A table of shear modulus, magnetocrystalline anisotropy per volume and bulk modulus for crystals of four elements

This table covers 11 crystals of four elements. The shear modulus, magnetocrystalline anisotropy per volume and bulk modulus shown for each were computed with r2SCAN, and the runs were done in the unnamed plane-wave code.

```
crystal     structure  shear modulus (GPa)  magnetic anisotropy per volume, positive for an easy axis (MJ/m³)  bulk modulus (GPa)
FeCu3Se2S2       Cmm2                20.61                                                              0.745                39.3
ZnFe2Co4Si     P4/nmm               107.68                                                              0.149               208.4
SrMnSO6          P312                65.63                                                              0.123               131.9
SrMnSeO6         P312                59.02                                                              0.078               119.5
MnCoRhGe        F-43m                80.62                                                              0.000               196.5
FeCu3Se2S2      P-42m                20.17                                                             -0.097                38.6
ZnFe2Co4Si     P4/mmm               110.45                                                             -0.196               210.8
CaCoNiSn2       I-4m2                24.81                                                             -0.331                74.5
MnInNiRh         Pmmm                60.32                                                             -1.023               157.0
MnGaNiRh         Pmmm                61.38                                                             -1.351               177.2
MnAlNiRh         Pmmm                86.31                                                             -1.370               178.7
```

Of all the crystals listed, FeCu3Se2S2 (Cmm2) has the highest magnetocrystalline anisotropy per volume (0.745 MJ/m³) and MnAlNiRh the lowest (-1.370 MJ/m³). Knowing the magnetocrystalline anisotropy per volume of a crystal here tells you little about its bulk modulus. Whether all of these crystals can actually be made is not something these calculations tell us. Some exist only on paper.